For 13 point defects in crystals that contain nitrogen, the maximum atomic spin moment, change in volume per atom and maximum gap near the Fermi level were calculated with r2SCAN+rVV10, using the unnamed code. The results are gathered in the table below.

```
crystal     crystal structure                      defect  max. spin moment of an atom (μB)  change in volume (%)  max. gap near the Fermi level (eV)
Si3N4                    P31c  In-doped, cell of 28 atoms                             0.219                  4.89                               4.299
SiC2N4                  Pn-3m  Ga-doped, cell of 56 atoms                             0.289                 −4.65                               3.814
Si2N2O                 Cmc2_1  Co-doped, cell of 40 atoms                             2.969                  1.50                               3.139
H4NF                   P6_3mc                     12.5% O                             0.697                  0.27                               2.975
Y2CN2O2              P6_3/mmc  Al-doped, cell of 42 atoms                             0.148                  2.59                               2.897
BN                      P-6m2  Si-doped, cell of 48 atoms                             0.135                 11.86                               1.830
AlN               zinc blende  Mn-doped, cell of 54 atoms                             3.372                  0.48                               1.790
GaN               zinc blende                     3.7% Cr                             2.420                  0.20                               1.430
ScAl2In3N6               P31m  Hg-doped, cell of 36 atoms                             0.204                  0.38                               1.128
Y2C3N6                   C2/m  Ge-doped, cell of 33 atoms                             0.086                  5.29                               1.000
InAlN2                     Cm                    16.7% Cd                             0.205                  3.53                               0.907
AlGa2In3N6                 Cm  Hg-doped, cell of 36 atoms                             0.222                  2.20                               0.424
YGa2N3                   P3m1  Mn-doped, cell of 24 atoms                             3.254                  0.28                               0.318
```

The maximum gap near the Fermi level ranges from 0.318 eV for Mn-doped YGa2N3 to 4.299 eV for In-doped Si3N4. In this table the maximum gap near the Fermi level and the change in volume per atom show no clear relation to each other. The 3 crystals that contain silicon have a mean maximum gap near the Fermi level of 3.751 eV, while the others average 1.470 eV.